A table of mean nearest-neighbour distance and density for crystals that contain cobalt

We report the mean nearest-neighbour distance and density of 15 crystals that contain cobalt, calculated at the rMS-RPBEl level with VASP.

| crystal | structure | mean nearest-neighbour distance (Å) | density (g/cm³) |
|---|---|---|---|
| CoTe2 | CdI2 type | 2.530 | 7.819 |
| NbCo2Ag | Pm-3m | 2.548 | 9.583 |
| CoMo2 | I4/mcm | 2.475 | 10.052 |
| Ti3Co4Pt | R-3m | 2.419 | 9.396 |
| NbCo2Ag | Heusler | 2.595 | 9.834 |
| LiCoIrSi | F-43m | 2.435 | 10.687 |
| Ti3Co4Ag | R-3m | 2.465 | 7.808 |
| Hf2Co | I4/mcm | 2.667 | 13.081 |
| TaCo3 | Cu3Au type | 2.547 | 12.718 |
| CoSi | CsCl type | 2.402 | 6.774 |
| LiCo2Si | Heusler | 2.350 | 6.349 |
| Ta2Co | I4/mcm | 2.553 | 15.322 |
| V2Co | I4/mcm | 2.406 | 7.126 |
| Ti3Co4Rh | R-3m | 2.404 | 7.950 |
| Ti3Co4Cu | R-3m | 2.457 | 7.484 |

A larger mean nearest-neighbour distance mostly goes with a higher density, though not in every case. For CoTe2 and LiCoIrSi, the trend is reversed: 2.530 Å against 2.435 Å in mean nearest-neighbour distance, but 7.819 g/cm³ against 10.687 g/cm³ in density, so the density of CoTe2 is lower.